## Calculated density and minimum optical phonon frequency of crystals of two elements

In the following table, 20 crystals of two elements are compared by their density and minimum optical phonon frequency, as calculated with PBEsol in VASP.

| crystal | structure | density (g/cm³) | min. optical phonon at Γ (cm⁻¹) |
|---|---|---|---|
| Ni2Si | I4/mmm | 6.66 | 218 |
| Ti3Al | Cu3Au type | 4.42 | 217 |
| SrSi2 | CdI2 type | 3.49 | 156 |
| TaSi2 | Fddd | 9.13 | 144 |
| CoAs | NiAs type | 8.41 | 138 |
| TaMo | P4/nmm | 14.03 | 134 |
| AlRu | P2_13 | 7.75 | 118 |
| ZnAl7 | P4/mmm | 3.30 | 111 |
| Al3Pt2 | P-3m1 | 9.86 | 111 |
| AuPd2 | Immm | 14.80 | 105 |
| Nb3Al | Fm-3m | 7.43 | 103 |
| ThCo2 | cubic Laves | 12.90 | 101 |
| TaCr2 | P6_3/mmc | 11.74 | 86 |
| SiGe2 | C2/m | 4.41 | 83 |
| PtSi | P2_13 | 12.60 | 54 |
| Hf2N | rutile | 13.68 | 16 |
| CdTe | P3_121 | 6.56 | 15 |
| Ta3Si | Pm-3n | 14.51 | -27 |
| ZnF2 | P6_222 | 2.54 | -42 |
| ScSn2 | cubic Laves | 6.20 | -66 |

Knowing the minimum optical phonon frequency of a crystal in this table gives little indication of its density. In terms of minimum optical phonon frequency, Nb3Al (103 cm⁻¹) and ThCo2 (101 cm⁻¹) are almost indistinguishable. Their density, however, is 7.43 g/cm³ and 12.90 g/cm³ respectively. Imaginary phonon frequencies appear in the table with a negative sign. Their presence means that the structure, as given, is not stable.